Below are the density of states near the Fermi level and distance to the site's neighbours for 14 point defects in crystals that contain carbon, calculated with PBEsol as implemented in the unnamed plane-wave code.

| crystal | crystal structure | defect | DOS within 0.4 eV of the Fermi level (states/eV per atom) | mean distance to neighbours (Å) |
|---|---|---|---|---|
| Si3Ge3Sn2C2 | R3m | Ga-doped, cell of 30 atoms | 0.2 | 1.98 |
| TaC | rock salt | As-doped, cell of 54 atoms | 0.3 | 2.18 |
| Y3SnC | Pm-3m | Cd-doped, cell of 40 atoms | 0.4 | 3.41 |
| TiAl2W3C2 | P-3m1 | 8.33% O | 0.5 | 2.12 |
| TiTa2CN2 | Pm | 25% B | 0.4 | 2.22 |
| ZrTa2C3 | P-3m1 | Ti-doped, cell of 24 atoms | 0.3 | 2.24 |
| Ti5Al2C3 | R-3m | Ga-doped, cell of 40 atoms | 0.4 | 2.95 |
| TiTa3C4 | Pm-3m | B-doped, cell of 32 atoms | 0.3 | 2.22 |
| Hf3CN2 | Immm | Cl-doped, cell of 30 atoms | 0.3 | 2.50 |
| GePb2C | P-4m2 | 12.5% P | 0.3 | 2.66 |
| Ti7C3N4 | R3m | 4.76% Zr | 0.3 | 2.21 |
| Ta2NbC3 | P-3m1 | Ti-doped, cell of 24 atoms | 0.3 | 2.20 |
| Ti3C2F | P-4m2 | 12.5% N | 0.7 | 2.18 |
| Nb2WSi3C6 | P3m1 | Sn-doped, cell of 48 atoms | 0.3 | 2.37 |

There is no obvious connection between the density of states near the Fermi level and the distance to the site's neighbours across these crystals. The distance to the site's neighbours spans from 1.98 Å for Ga-doped Si3Ge3Sn2C2 up to 3.41 Å for Cd-doped Y3SnC.